# The density of states near the Fermi level and formation energy of crystals of three elements

We look at the density of states near the Fermi level and formation energy of 14 crystals of three elements. The numbers are calculated, not measured. The method is PBEsol, and the program is VASP 6.6.1. The column for mean atomic mass comes from the chemical formula alone.

| crystal | mean atomic mass (u) | DOS within 0.2 eV of the Fermi level (states/eV per atom) | formation energy (eV/atom) |
|---|---|---|---|
| Zr3Hf4Sn (Pmm2) | 138.3 | 0.916 | -0.1132 |
| CrAuTe2 (P-3m1) | 126.0 | 0.370 | 0.0049 |
| Co3Au3Sn2 (R-3m) | 125.6 | 0.910 | 0.1329 |
| Ag2SnTe3 (Imm2) | 119.5 | 0.153 | -0.0775 |
| ScGaSb2 (R-3m) | 89.5 | 0.623 | -0.3179 |
| ZrPdGe2 (Pmc2_1) | 85.7 | 0.514 | -0.5063 |
| GaInSe2 (P4/mmm) | 85.6 | 0.390 | -0.3981 |
| VZnAs (C2) | 63.7 | 0.789 | -0.1076 |
| ScHfB2 (Pmc2_1) | 61.3 | 0.661 | -0.6399 |
| Zr2TiN (P6_3/mmc) | 61.1 | 0.901 | -0.9211 |
| V2InN (P6_3/mmc) | 57.7 | 0.774 | -0.7461 |
| NbNiSi2 (Pmmm) | 51.9 | 0.502 | -0.4402 |
| ZrTi2C3 (P-3m1) | 37.2 | 0.153 | -0.8669 |
| CoNi3B4 (Pm) | 34.8 | 0.529 | -0.3404 |

Crystals with a higher mean atomic mass mostly have a higher formation energy as well. This is a tendency, not a strict rule. One exception is ScHfB2 against CoNi3B4. ScHfB2 has the higher mean atomic mass (61.3 u against 34.8 u). Yet its formation energy is lower: -0.6399 eV/atom against -0.3404 eV/atom. Likewise, compare Zr3Hf4Sn with Co3Au3Sn2. The mean atomic mass of Zr3Hf4Sn is 138.3 u, and that of Co3Au3Sn2 is 125.6 u. The higher mean atomic mass belongs to Zr3Hf4Sn. The formation energy of Zr3Hf4Sn is nevertheless lower, with -0.1132 eV/atom against 0.1329 eV/atom. Among the crystals that contain tin, 3 in all, the mean formation energy is -0.0193 eV/atom. Among the remaining ones it is -0.4800 eV/atom. The range of the formation energy runs from -0.9211 eV/atom for Zr2TiN to 0.1329 eV/atom for Co3Au3Sn2.